The table below lists the minimum direct gap and density of 10 crystals that contain sulfur, as calculated with PBEsol in SIESTA.

| crystal | structure | minimum direct gap (eV) | density (g/cm³) |
|---|---|---|---|
| MgS | NiAs type | 3.45 | 2.63 |
| Pb7Se5S2 | R-3m | 0.34 | 8.04 |
| LiAgB2S4 | I-4 | 2.42 | 3.58 |
| Pb8Te3Se3S2 | Pm | 0.80 | 6.67 |
| Cd4Se3S | Pm | 0.78 | 5.53 |
| LaNbS4 | I4_1/a | 1.13 | 4.12 |
| NbCu3S4 | P-43m | 2.14 | 4.22 |
| HgPb2SeS2 | P-3m1 | 0.68 | 8.41 |
| Zn4Se3S | Pm | 1.65 | 5.11 |
| MgSc2S4 | spinel | 1.43 | 2.69 |

If the crystals are compared pairwise, the one with the higher density mostly has the smaller minimum direct gap. If NbCu3S4 is compared with MgSc2S4, the tendency is seen to be reversed. The density of NbCu3S4 (4.22 g/cm³) is higher than that of MgSc2S4 (2.69 g/cm³), whereas its minimum direct gap (2.14 eV) is larger than that of MgSc2S4 (1.43 eV). Another case of this kind is found when Zn4Se3S is compared with LaNbS4. The higher density belongs to Zn4Se3S (5.11 g/cm³ versus 4.12 g/cm³), but a minimum direct gap of 1.65 eV is obtained for it, which is larger than the 1.13 eV of LaNbS4. Averaged over the 3 crystals that contain lead, the density comes to 7.71 g/cm³, against 3.98 g/cm³ for the crystals that do not. At one end of the range lies HgPb2SeS2, whose density of 8.41 g/cm³ is the highest in the table. At the other end lies MgS, with 2.63 g/cm³.